### Calculated maximum atomic spin moment, maximum gap near the Fermi level and change in volume per atom for point defects in crystals that contain magnesium

This table holds calculated values of maximum atomic spin moment, maximum gap near the Fermi level and change in volume per atom for 7 point defects in crystals that contain magnesium. The calculations used PBEsol and were run in VASP.

```
crystal   crystal structure                                                            defect  max. spin moment of an atom (μB)  max. gap near the Fermi level (eV)  change in volume (%)
MgZnO2                 R-3m                                        Ag-doped, cell of 28 atoms                               0.3                               1.300                   2.5
Mg3ZnF8                C2/m                                                          16.7% Na                               0.2                               5.904                   2.8
MgF2               P4_2/mnm  S-doped, −1% biaxial strain in the (001) plane, cell of 24 atoms                               0.5                               3.669                   3.4
MgTiO3                  R3c                                        Ta-doped, cell of 40 atoms                               0.2                               3.446                   1.1
Mg3Zn4O7                 Cm                                                           7.14% N                               0.4                               1.083                   0.5
MgMnO2                 C2/m                                        Fe-doped, cell of 32 atoms                               4.3                               0.408                  -0.6
Mg2ZnO3               P-3m1                                        Au-doped, cell of 24 atoms                               0.5                               0.289                   4.3
```

The change in volume per atom is largest for Au-doped Mg2ZnO3 at 4.3 % and smallest for Fe-doped MgMnO2 at -0.6 %. We find no clear link between the change in volume per atom and the maximum gap near the Fermi level for this set of crystals.